For 16 crystals that contain silver, the minimum direct gap and density were calculated with r2SCAN, using the unnamed code, and are listed in the table.

| crystal | structure | minimum direct gap (eV) | density (g/cm³) |
|---|---|---|---|
| K2LuAgCl6 | Fm-3m | 4.56 | 3.30 |
| GaAgSnS4 | I-4 | 1.95 | 4.15 |
| AgBiO2 | C2/c | 1.84 | 9.23 |
| SrZrAg2Te4 | Cmm2 | 1.45 | 5.86 |
| Ag3P | ReO3 type | 1.42 | 5.41 |
| TaAgS3 | R3c | 1.19 | 6.26 |
| Ag3PO4 | R3c | 1.08 | 6.36 |
| Ag3PSe4 | Pmn2_1 | 0.98 | 5.71 |
| Ag2SiO3 | Pmmn | 0.84 | 6.31 |
| VAg3Te4 | P-43m | 0.84 | 5.58 |
| InAgAsCl | P3m1 | 0.74 | 4.92 |
| Ag2GeTeS2 | Imm2 | 0.40 | 5.26 |
| InAgSe2 | I-42d | 0.39 | 5.63 |
| MgAg2GeTe4 | I-42m | 0.34 | 5.34 |
| LaAgSO | P3m1 | 0.33 | 5.53 |
| InCdAgSe3 | Cm | 0.20 | 5.58 |

The minimum direct gap ranges from 0.20 eV for InCdAgSe3 to 4.56 eV for K2LuAgCl6. Across these entries, the minimum direct gap and the density vary without an evident pattern between them.

These results say nothing about whether each crystal can actually be made. Some are known only from calculations.